This section treats 18 point defects in crystals that contain silicon. The table gives their outward shift of the neighbours and defect formation energy, each computed with PET-OMat-S in UPET.

| crystal | crystal structure | defect | mean outward shift of neighbours (Å) | defect formation energy (eV) |
|---|---|---|---|---|
| TiPtSi | half-Heusler | Ti-on-Pt antisite, cell of 24 atoms | 0.00 | 4.52 |
| Si13Ge | R3m | Si vacancy (site 1 of 13), cell of 41 atoms | −0.33 | 3.59 |
| SnSiO4 | P-42_1m | Sn-on-Si antisite, cell of 24 atoms | 0.18 | 3.31 |
| Si3GeO8 | Cmmm | Ge-on-Si antisite (site 1 of 2), cell of 24 atoms | 0.07 | 3.21 |
| Si7Sn | I-42m | Sn vacancy, cell of 31 atoms | 0.70 | 2.92 |
| Si3Ge7 | Imm2 | Ge vacancy (site 4 of 4), cell of 29 atoms | −0.32 | 2.68 |
| AlSi2O6 | C222 | Al-on-Si antisite, cell of 36 atoms | 0.11 | 2.42 |
| HfPtSi | Pnma | Si vacancy, cell of 23 atoms | −0.06 | 2.37 |
| Si7Ge4Sn | Cm | Si vacancy (site 3 of 7), cell of 23 atoms | 0.16 | 2.20 |
| W3Si4Ge2 | I4/mmm | Ge vacancy, cell of 35 atoms | −0.04 | 1.51 |
| NbSi2 | P6_222 | Si vacancy, cell of 26 atoms | −0.02 | 1.36 |
| Ru5Si3 | Pbam | Ru vacancy (next to 8 Ru and 6 Si), cell of 31 atoms | 0.00 | 1.33 |
| Si2GeSnC2 | P3m1 | Ge vacancy, cell of 23 atoms | −0.35 | 0.87 |
| SiGe | Cmc2_1 | Ge-on-Si antisite, +2.4% biaxial strain in the (10-10) plane, cell of 32 atoms | 0.05 | 0.00 |
| Si5C3 | P-43m | C vacancy, cell of 31 atoms | 0.04 | −0.20 |
| Si4GeC3 | Amm2 | Si vacancy (next to 3 C), cell of 31 atoms | 0.07 | −0.39 |
| Si2GeC | R3m | C-on-Ge antisite, +0.5% biaxial strain in the (0001) plane, cell of 28 atoms | −0.32 | −0.86 |
| Ge2SiN4 | Pm | Si-on-Ge antisite (site 2 of 4), cell of 28 atoms | −0.08 | −2.60 |

Across the table, the defect formation energy and the outward shift of the neighbours vary without a recognizable pattern. The 4 crystals that contain carbon have a mean defect formation energy of −0.15 eV, the others one of 2.06 eV. Each defect is neutral, and its energy counts atoms as exchanged with the pure elements.